Point defects in crystals that contain aluminium: calculated maximum gap near the Fermi level, maximum shift of a host atom, defect formation energy and outward shift of the neighbours

I calculated the maximum gap near the Fermi level, maximum shift of a host atom, defect formation energy and outward shift of the neighbours of 7 point defects in crystals that contain aluminium with r2SCAN+D3(BJ) in VASP and list the results in the table below.

```
crystal,crystal structure,defect,max. gap near the Fermi level (eV),max. shift of a host atom (Å),defect formation energy (eV),mean outward shift of neighbours (Å)
Al4Se3S,P3m1,"Se-on-S antisite, cell of 32 atoms",1.5,0.05,0.40,0.0
Al2Te3,R3,"Te vacancy (site 1 of 4), cell of 29 atoms",1.0,0.70,0.87,-0.4
AlSe,C2/m,"Al vacancy, cell of 35 atoms",1.5,1.01,1.21,-0.4
Al2PN,R3m,"P vacancy, cell of 51 atoms",0.5,0.36,1.67,-0.2
Al2CdSnO6,P-3m1,"O vacancy (next to 1 Al), cell of 29 atoms",0.7,0.69,2.86,0.6
AlPSe4,I222,"Al vacancy, cell of 35 atoms",1.4,2.04,4.07,-0.6
ScAlCl6,R3,"Cl vacancy (site 2 of 2), cell of 31 atoms",4.3,0.40,4.36,0.3
```

At the upper end of the maximum shift of a host atom values lies the Al vacancy in AlPSe4 with 2.04 Å. At the lower end lies the Se-on-S antisite in Al4Se3S with 0.05 Å. As a rule, though not without exceptions, the crystals with a larger outward shift of the neighbours are those whose maximum shift of a host atom is smaller. Compare the O vacancy in Al2CdSnO6 and the Se-on-S antisite in Al4Se3S. The outward shift of the neighbours of the O vacancy in Al2CdSnO6 is larger (0.6 Å against 0.0 Å), but its maximum shift of a host atom is larger (0.69 Å against 0.05 Å), contrary to the tendency. I consider neutral defects only, with energies taken relative to the pure elements as the reservoirs for exchanged atoms.